## Computed lattice parameter c, mean nearest-neighbour distance and Poisson's ratio of crystals of the NiAs type

For 6 crystals of the NiAs type, the table gives the lattice parameter c, mean nearest-neighbour distance and Poisson's ratio as calculated with EAM. The calculations were run in LAMMPS.

| crystal | c (Å) | mean nearest-neighbour distance (Å) | Poisson's ratio |
|---|---|---|---|
| AgPt | 9.456 | 2.7398 | 0.37 |
| CoAg | 8.872 | 2.7204 | 0.35 |
| FePd | 8.672 | 2.6577 | 0.37 |
| NiPd | 8.598 | 2.6432 | 0.37 |
| CoPt | 8.450 | 2.6093 | 0.37 |
| CoCu | 8.261 | 2.5239 | 0.31 |

Ranking the table by mean nearest-neighbour distance gives exactly the ranking by lattice parameter c, with no crystal out of place. AgPt has the largest mean nearest-neighbour distance in the table, 2.7398 Å, and CoCu the smallest, 2.5239 Å.